Maximum gap near the Fermi level and distance to the site's neighbours across point defects in crystals that contain scandium

The table lists maximum gap near the Fermi level and distance to the site's neighbours for 11 point defects in crystals that contain scandium, calculated with PBEsol in GPAW 26.7.0.

| crystal | crystal structure | defect | max. gap near the Fermi level (eV) | mean distance to neighbours (Å) |
|---|---|---|---|---|
| Cs2NaScCl6 | Fm-3m | Ti-doped, cell of 40 atoms | 2.94 | 2.414 |
| ScTaO4 | Pc | 12.5% N | 1.61 | 2.195 |
| ScAlO3 | R3c | 12.5% Pb | 2.05 | 2.262 |
| CsRbNaScF6 | F-43m | K-doped, cell of 40 atoms | 7.11 | 3.004 |
| ScAlCu2O4 | P2/m | 25% Cd | 1.35 | 2.114 |
| ScIn3O6 | R3 | Hg-doped, cell of 40 atoms | 1.51 | 2.299 |
| LuScTi2O7 | C2 | 25% V | 2.73 | 1.810 |
| ScBi2SbTe6 | – | Pb-doped, sheet, cell of 20 atoms | 0.85 | 3.176 |
| NaScO2 | R-3m | Pb-doped, cell of 28 atoms | 2.08 | 2.321 |
| ScTeI | – | 25% Sb, sheet | 0.51 | 2.863 |
| ScAlIn2O6 | R3 | Pb-doped, cell of 40 atoms | 1.45 | 2.303 |

The maximum gap near the Fermi level ranges from 0.51 eV for ScTeI with 25% Sb to 7.11 eV for K-doped CsRbNaScF6. Across these crystals, the maximum gap near the Fermi level gives no clear indication of the distance to the site's neighbours.